# Effective electron mass, formation energy and band gap across crystals of three elements

For 11 crystals of three elements, effective electron mass, formation energy and band gap were calculated with SCAN+rVV10 using VASP 6.6.1. The results are tabulated below.

```
crystal    structure  electron mass (mₑ)  formation energy (eV/atom)  band gap (eV)
YAgO2           R-3m               0.623                      -2.579          2.889
YAuO2           R-3m               0.369                      -2.543          2.770
Al2CO           R-3m               0.304                      -1.520          1.202
Mg4TeS3           Cm               0.283                      -1.468          2.433
MgPb2S3         Immm               0.261                      -0.929          0.808
ScSiTe3        P-31m               0.510                      -0.743          0.807
Pb2SeS         P-4m2               0.425                      -0.317          0.390
In3AsP2        P-4m2               0.044                      -0.304          0.617
In3AsP2        I-4m2               0.045                      -0.303          0.624
InGeTe3        P-31m               0.145                      -0.199          0.631
Sb2Te2Se3       C2/m               0.165                      -0.019          0.562
```

- YAgO2 has the largest band gap in the table, 2.889 eV. The smallest band gap, 0.390 eV, belongs to Pb2SeS.
- A larger band gap generally goes with a lower formation energy in this set.
- Against this tendency, InGeTe3 has a larger band gap than Pb2SeS (0.631 eV against 0.390 eV) and still a higher formation energy (-0.199 eV/atom against -0.317 eV/atom).
- Averaged over the 3 crystals that contain oxygen, the band gap is 2.287 eV. For the rest it is 0.859 eV.